**Selenium-doped crystals compared by gap between filled and empty levels, distance to the site's neighbours and change in volume per atom**

The table below lists the gap between filled and empty levels, distance to the site's neighbours and change in volume per atom of 12 selenium-doped crystals, as calculated with r2SCAN+rVV10 in the unnamed plane-wave code.

| crystal | crystal structure | defect | gap between filled and empty levels (eV) | mean distance to neighbours (Å) | change in volume (%) |
|---|---|---|---|---|---|
| LiNbO2 | P6_3/mmc | Se-doped, cell of 32 atoms | 1.7 | 2.38 | 5.9 |
| YVO4 | I4_1/a | Se-doped, cell of 24 atoms | 1.5 | 2.27 | 6.2 |
| GeS | Pnma | Se-doped, cell of 32 atoms | 1.3 | 2.54 | 0.8 |
| V2O5 | Pmmn | Se-doped, cell of 28 atoms | 1.0 | 2.12 | 8.3 |
| WMo3S8 | P-6m2 | Se-doped, cell of 36 atoms | 0.9 | 2.53 | 0.6 |
| RuS2 | Pa-3 | Se-doped, cell of 48 atoms | 0.8 | 2.37 | 0.6 |
| CdSiP2 | I-42d | Se-doped, cell of 32 atoms | 0.6 | 2.50 | 2.3 |
| C | R-3m | Se-doped, cell of 52 atoms | 0.1 | 1.85 | 8.2 |
| TlI | Cmcm | Se-doped, cell of 24 atoms | 0.0 | 3.27 | -2.7 |
| SiGe | zinc blende | Se-doped, cell of 54 atoms | 0.0 | 2.58 | 0.6 |
| SiC | P6_3mc | Se-doped, cell of 48 atoms | 0.0 | 2.06 | 1.5 |
| ZnGeP2 | I-42d | Se-doped, cell of 32 atoms | 0.0 | 2.50 | 1.3 |

Within this set, the largest distance to the site's neighbours belongs to Se-doped TlI (3.27 Å), while the smallest distance to the site's neighbours is found for Se-doped C (1.85 Å). A larger change in volume per atom is, for the most part, accompanied by a smaller distance to the site's neighbours.

Se-doped CdSiP2 departs from this tendency. Its change in volume per atom is larger than that of Se-doped RuS2 (2.3 % against 0.6 %), yet its distance to the site's neighbours is larger (2.50 Å against 2.37 Å). Another such case is that of Se-doped LiNbO2 and Se-doped SiC. The change in volume per atom of Se-doped LiNbO2, 5.9 %, is larger than that of Se-doped SiC, 1.5 %, whereas the distance to the site's neighbours of Se-doped LiNbO2 (2.38 Å) is larger than that of Se-doped SiC (2.06 Å).